**Results for carbon-doped crystals: change in volume per atom and distance to the site's neighbours**

The table lists the change in volume per atom and distance to the site's neighbours of 13 carbon-doped crystals. All values were calculated with PET-MAD-S 1.6 in UPET.

```
crystal    crystal structure                                                            defect  change in volume (%)  mean distance to neighbours (Å)
TiTaWN3                 P3m1                                         C-doped, cell of 24 atoms                  0.38                           2.2044
InN                rock salt                                         C-doped, cell of 32 atoms                  0.60                           2.3300
HfN                rock salt                                         C-doped, cell of 32 atoms                  0.57                           2.2365
Hf8N5                  P-4m2                                         C-doped, cell of 26 atoms                  0.61                           2.2444
AlGa3P2N2               P3m1                                         C-doped, cell of 32 atoms                  0.17                           2.0091
Bi2Se               I4_1/amd                                         C-doped, cell of 24 atoms                 −2.79                           2.3493
W3MoN4                 P-6m2                                         C-doped, cell of 24 atoms                  0.37                           2.1973
TiMoN                   P3m1                                         C-doped, cell of 27 atoms                  0.37                           2.1028
Si                      R-3m  C-doped, +1% biaxial strain in the (111) plane, cell of 32 atoms                 −1.86                           2.0171
AlGa5P3N3               P3m1                                         C-doped, cell of 36 atoms                  0.31                           2.0512
Hg2SiGeP4                I-4                                         C-doped, cell of 40 atoms                 −2.43                           2.0908
Mo5SiB2               I4/mcm                                         C-doped, cell of 32 atoms                 −0.41                           2.3344
Mn2B                  I4/mcm                                         C-doped, cell of 24 atoms                 −0.73                           2.1250
```

The distance to the site's neighbours ranges from 2.0091 Å for C-doped AlGa3P2N2 to 2.3493 Å for C-doped Bi2Se. Knowing the change in volume per atom of a crystal in this table says little about its distance to the site's neighbours. Of the crystals listed, 3 contain phosphorus. Their distance to the site's neighbours averages 2.0504 Å, against 2.2141 Å for the others.